## Table of density of states near the Fermi level and Fermi velocity: crystals that contain molybdenum

The following table holds 16 crystals that contain molybdenum together with their density of states near the Fermi level and Fermi velocity, all calculated by me with r2SCAN+rVV10 in VASP. The structures used here had already been relaxed with PBE.

```
crystal,structure,DOS within 0.2 eV of the Fermi level (states/eV per atom),mean Fermi velocity (×10⁵ m/s)
ScNbVMo,Pm,1.14,2.945
TiMo2,Fmmm,0.97,4.737
HfMoSi,half-Heusler,0.80,2.475
WMo,R-3m,0.72,6.832
AlMo3,Immm,0.72,3.909
IrMo,Pmma,0.66,5.614
WMoN2,Imm2,0.51,5.965
WMo,Cmmm,0.50,8.118
NbMoN2,P-6m2,0.48,3.777
MoN,NiAs type,0.46,7.169
WMoSiN,Pmm2,0.40,3.858
TiMoCN,R3m,0.37,5.494
ZrMoN2,P-3m1,0.30,3.679
TiMoN2,P-6m2,0.28,2.184
HfMoN2,P-3m1,0.27,3.781
MoGe2,I4/mmm,0.18,4.047
```

No clear tendency links the density of states near the Fermi level to the Fermi velocity among these crystals. The Fermi velocity is highest for WMo (Cmmm), with 8.118 ×10⁵ m/s, and lowest for TiMoN2, with 2.184 ×10⁵ m/s.